Below you will find elastic constant C44 and elastic constant C33 of 9 crystals of space group I4/mmm. The numbers come from r2SCAN calculations run in VASP.

| crystal | C44 (GPa) | C33 (GPa) |
|---|---|---|
| Sc2AlN3 | 194.3 | 412 |
| Sc2GaN3 | 164.2 | 370 |
| ZrCo2Si2 | 128.8 | 355 |
| Sc2InN3 | 149.1 | 340 |
| VAl3 | 115.8 | 288 |
| AlO | 52.1 | 220 |
| Ge | 41.4 | 148 |
| Ca4Bi2O | 28.4 | 87 |
| K5Ca2P3 | 14.2 | 43 |

Of all the crystals listed, Sc2AlN3 has the highest elastic constant C33 (412 GPa) and K5Ca2P3 the lowest (43 GPa). Sorting by elastic constant C33 mostly sorts by elastic constant C44 as well: crystals with a higher elastic constant C33 generally show a higher elastic constant C44.

Compare ZrCo2Si2 with Sc2InN3: ZrCo2Si2 has the higher elastic constant C33, 355 GPa against 340 GPa, and still its elastic constant C44 is lower, 128.8 GPa against 149.1 GPa. Going down the group in the series Sc2AlN3 412 GPa, Sc2GaN3 370 GPa, Sc2InN3 340 GPa, the elastic constant C33 falls at every step.